Computed values of electron affinity, band gap and ionisation energy for films that contain strontium

The following values of electron affinity, band gap and ionisation energy were computed for 15 films that contain strontium. All calculations were performed with LDA in VASP 6.6.1. The crystal structures had been relaxed with PBEsol before these calculations were made.

| crystal | crystal structure | film | electron affinity (eV) | band gap (eV) | ionisation energy (eV) |
|---|---|---|---|---|---|
| SrCa2F6(100) | I4/mmm | 7.8 Å | 1.304 | 5.766 | 7.1 |
| SrPbF4(001) | – | 8 Å, Sr at the surface | 2.229 | 4.376 | 6.6 |
| SrCdF4(11-20) | R-3m | 4.0 Å | 3.099 | 4.355 | 7.5 |
| SrHfO3(001) | Pnma | 11.5 Å | 2.400 | 3.731 | 6.1 |
| Sr2Ca2H7Br(010) | – | 14 Å, Br at the surface | 3.103 | 2.858 | 6.0 |
| Sr2Ca2H7Cl(010) | – | 14 Å, Cl at the surface | 2.779 | 2.836 | 5.6 |
| Sr2Ca2H7F(010) | – | 14 Å, F at the surface | 1.333 | 2.685 | 4.0 |
| SrCaH4(010) | Pmc2_1 | 20.8 Å | 1.415 | 2.644 | 4.1 |
| SrO(110) | rock salt | 3.6 Å | 1.611 | 1.935 | 3.5 |
| SrSe(110) | rock salt | 15.4 Å | 2.671 | 1.649 | 4.3 |
| SrCu2S2(101) | I4/mmm | 10.7 Å | 4.093 | 0.627 | 4.7 |
| SrAl2InSb(11-20) | P3m1 | 4.5 Å | 3.657 | 0.527 | 4.2 |
| Sr2Li2TeC(100) | Pmn2_1 | 8.2 Å | 2.441 | 0.268 | 2.7 |
| SrCdSnH2(11-20) | P3m1 | 14.2 Å | 4.103 | 0.235 | 4.3 |
| Sr2Ca2SiGe(100) | Pmn2_1 | 9.8 Å | 2.866 | 0.204 | 3.1 |

On the whole, a higher ionisation energy is accompanied by a larger band gap, though some exceptions occur. If SrCdSnH2(11-20) is compared with SrO(110), the tendency is seen to be reversed. The ionisation energy of SrCdSnH2(11-20) (4.3 eV) is higher than that of SrO(110) (3.5 eV), whereas its band gap (0.235 eV) is smaller than that of SrO(110) (1.935 eV). For the 4 crystals that contain fluorine, the ionisation energy averages 6.3 eV. The remaining crystals average 4.4 eV.